## Calculated electron affinity, minimum direct gap and ionisation energy across films that contain oxygen

The table lists the electron affinity, minimum direct gap and ionisation energy of 10 films that contain oxygen, which we calculate with PBEsol in SIESTA. A relaxation with PBE precedes these calculations and fixes the structures.

| crystal | crystal structure | film | electron affinity (eV) | minimum direct gap (eV) | ionisation energy (eV) |
|---|---|---|---|---|---|
| SrSnO3(100) | Pnma | 11.6 Å | 4.72 | 1.141 | 5.86 |
| InCu3O2(0001) | R-3m | 9.8 Å | 4.42 | 0.229 | 4.65 |
| HfSnO4(001) | P2_1/c | 8.1 Å | 4.37 | 2.061 | 6.43 |
| In2MoO6(001) | P4_2/mnm | 14.4 Å | 3.65 | 0.918 | 4.52 |
| YTaO4(010) | C2/c | 16.6 Å | 3.52 | 3.468 | 6.97 |
| ScAl3O6(10-10) | P-3m1 | 10.9 Å | 3.20 | 3.105 | 6.30 |
| KBrO3(11-20) | R3m | 12.1 Å | 2.38 | 4.137 | 6.51 |
| LiTaO3(0001) | R-3 | 4.8 Å | 2.24 | 4.384 | 6.63 |
| Sr4Bi2O(100) | I4/mmm | 5.1 Å | 1.53 | 1.054 | 2.59 |
| Y2HfO5(001) | Cmcm | 5.4 Å | 0.96 | 3.182 | 3.88 |

The minimum direct gap reaches its maximum for LiTaO3(0001) (4.384 eV) and its minimum for InCu3O2(0001) (0.229 eV). Crystals with a higher ionisation energy mostly have a larger minimum direct gap as well.

An exception is SrSnO3(100), whose ionisation energy of 5.86 eV is higher than that of Y2HfO5(001) (3.88 eV), while its minimum direct gap, 1.141 eV, is smaller than that of Y2HfO5(001), 3.182 eV. A similar exception appears for InCu3O2(0001) and Sr4Bi2O(100): the ionisation energy of InCu3O2(0001) is higher than that of Sr4Bi2O(100) (4.65 eV against 2.59 eV), but the minimum direct gap of InCu3O2(0001) is smaller (0.229 eV against 1.054 eV). The ionisation energy barely separates HfSnO4(001) (6.43 eV) from KBrO3(11-20) (6.51 eV), yet their minimum direct gap differs clearly, at 2.061 eV and 4.137 eV.